Density, Fermi velocity and mean nearest-neighbour distance for crystals that contain tantalum

This memo covers 13 crystals that contain tantalum. Their density, Fermi velocity and mean nearest-neighbour distance were calculated with SIESTA using PBE, and the results are tabulated below.

```
crystal            density (g/cm³)  mean Fermi velocity (×10⁵ m/s)  mean nearest-neighbour distance (Å)
Ta2C (CdI2 type)            14.854                            4.48                                2.197
TaSiC2 (P3m1)                7.704                            3.31                                1.977
TaN (NiAs type)             14.981                            4.03                                2.223
TaRe2 (CdI2 type)           19.168                            6.02                                2.731
Ta2Mo (Fmmm)                14.566                            5.62                                2.739
TaN (wurtzite)              12.319                            2.96                                1.979
HfTaC2 (P-6m2)              13.421                            4.16                                2.265
TaSiGe (I4mm)                9.947                            7.84                                2.736
TiTaNb2 (P4mm)               9.611                            3.89                                2.847
TaMo2 (Fmmm)                12.452                            7.46                                2.734
ScTa (P-3m1)                 9.089                            2.17                                3.024
TaNbMo2 (Heusler)           11.461                            7.31                                2.798
TiTaSi2 (Pmm2)               7.619                            6.10                                2.672
```

- Comparing Fermi velocity with mean nearest-neighbour distance across the table shows no obvious pattern.
- Splitting the table, the 3 crystals that contain molybdenum give a mean Fermi velocity of 6.80 ×10⁵ m/s and the others 4.50 ×10⁵ m/s.
- TaSiGe shows the highest Fermi velocity in the table, at 7.84 ×10⁵ m/s, whilst ScTa shows the lowest, at 2.17 ×10⁵ m/s.